Values of density and volume per atom were calculated for 20 crystals of space group Pm-3m using r2SCAN in the unnamed plane-wave code and are tabulated here. The mean atomic mass is computed from the formula and is not an output of the calculations.

| crystal | mean atomic mass (u) | density (g/cm³) | volume per atom (Å³) |
|---|---|---|---|
| In4SeS3 | 79.30 | 5.68 | 23.17 |
| EuB6 | 30.97 | 5.03 | 10.23 |
| Cd8CuPt3 | 129.01 | 10.07 | 21.27 |
| Hg3SI | 152.15 | 8.38 | 30.16 |
| Zr3TaC4 | 62.83 | 8.36 | 12.49 |
| Ca3NbO4 | 34.64 | 4.53 | 12.69 |
| Sc4O | 39.16 | 3.44 | 18.89 |
| Zr4As3N | 75.46 | 6.77 | 18.51 |
| La4O | 114.33 | 6.74 | 28.16 |
| TiMo3N4 | 48.97 | 8.18 | 9.95 |
| Zr3HfN4 | 63.52 | 8.84 | 11.94 |
| TaMo3C4 | 64.61 | 10.16 | 10.56 |
| Sb | 121.76 | 6.88 | 29.41 |
| La3SnO | 110.29 | 7.07 | 25.92 |
| Nb4C3N | 52.71 | 7.87 | 11.12 |
| LuSc3S4 | 54.76 | 5.01 | 18.14 |
| Co3InN | 61.13 | 9.10 | 11.16 |
| Cr3CuN | 46.71 | 7.31 | 10.61 |
| Ca3SiO | 32.86 | 2.63 | 20.71 |
| Pb4Se3S | 137.22 | 7.90 | 28.85 |

Ranked by mean atomic mass, the crystals largely follow the same ranking in volume per atom, but the match is not exact. TaMo3C4 is an exception to this: its mean atomic mass is higher than that of Ca3SiO (64.61 u against 32.86 u), yet its volume per atom is smaller (10.56 Å³ against 20.71 Å³). Across the table, Hg3SI is at the top end of the volume per atom range with 30.16 Å³, and TiMo3N4 is at the bottom end with 9.95 Å³. Averaged over the 4 crystals that contain sulfur, the volume per atom is 25.08 Å³. For the rest of the table the mean is 16.48 Å³.